### Crystals that contain titanium: formation energy and mean nearest-neighbour distance

The formation energy and mean nearest-neighbour distance given here for 10 crystals that contain titanium are results of MACE-MPA-0 calculations carried out with MACE. Unlike the other values, the mean atomic mass is obtained from the formula alone.

```
crystal     structure  formation energy (eV/atom)  mean nearest-neighbour distance (Å)  mean atomic mass (u)
TiTaCo2        P4/mmm                     -0.2372                                 2.62                    87
Zr2HfTiS8       P-4m2                     -1.2104                                 2.52                    55
Ti5CN4           R-3m                     -1.6162                                 2.12                    31
ZrTi3N4          Cmmm                     -1.7190                                 2.14                    36
Ti2CoPd          Pmma                     -0.4420                                 2.55                    65
TiSiSn2O8        C2/m                     -2.3180                                 1.89                    37
Ti2TaNbCo8        R3m                     -0.2498                                 2.49                    70
HfTiAlCuO6         R3                     -2.7881                                 1.94                    41
Hf4TiO10         C2/m                     -3.5044                                 2.14                    61
ZrTiSi2O8       I-4m2                     -3.0784                                 1.71                    27
```

Crystals with a larger mean nearest-neighbour distance tend to have a higher mean atomic mass as well. Ti5CN4 does not follow this tendency. Compared with TiSiSn2O8, it has the larger mean nearest-neighbour distance (2.12 Å against 1.89 Å), but the lower mean atomic mass (31 u against 37 u). In addition, ZrTi3N4 deviates from the tendency when compared with HfTiAlCuO6. Its mean nearest-neighbour distance is larger (2.14 Å compared with 1.94 Å), whereas its mean atomic mass is lower than that of HfTiAlCuO6 (36 u compared with 41 u). The mean nearest-neighbour distance ranges from 1.71 Å for ZrTiSi2O8 to 2.62 Å for TiTaCo2. A similar mean nearest-neighbour distance does not imply a similar mean atomic mass: Ti5CN4 and Hf4TiO10 have 2.12 Å and 2.14 Å but 31 u and 61 u.